The density, maximum zone-centre phonon frequency without LO shift and volume per atom of crystals that contain indium

Here we collect calculated values of the density, maximum zone-centre phonon frequency without LO shift and volume per atom for 11 crystals that contain indium. Every value comes from PBEsol calculations run in the unnamed code.

```
crystal,structure,density (g/cm³),"max. phonon at Γ, no LO shift (cm⁻¹)",volume per atom (Å³)
YInPt2P,P4/nmm,10.848,348.7,19.13
ScGa2InN4,P3m1,5.635,677.9,13.09
Ga3InN4,I4/mmm,7.672,601.0,10.28
InCuSe2,I-42d,5.801,210.8,24.07
In2AgAuS4,I-4,5.800,308.2,23.72
AlInC3N6,R3c,3.212,2249.5,12.31
In2SbP,R3m,5.321,293.5,29.83
InSb,wurtzite,5.673,174.5,34.62
In3Au2,P-3m1,10.840,136.3,22.62
InNi2SbO6,R3,6.842,621.6,10.92
Al2In2AsP3,Amm2,4.012,410.1,23.36
```

As a general trend, a crystal with a higher maximum zone-centre phonon frequency without LO shift tends to have a smaller volume per atom. The trend does not hold for In2SbP and In3Au2. Although the maximum zone-centre phonon frequency without LO shift of In2SbP is higher (293.5 cm⁻¹ against 136.3 cm⁻¹), its volume per atom of 29.83 Å³ is larger than the 22.62 Å³ of In3Au2. Compare also ScGa2InN4 with Ga3InN4. Of the two, ScGa2InN4 has the higher maximum zone-centre phonon frequency without LO shift, 677.9 cm⁻¹ as opposed to 601.0 cm⁻¹, and yet the larger volume per atom, 13.09 Å³ as opposed to 10.28 Å³.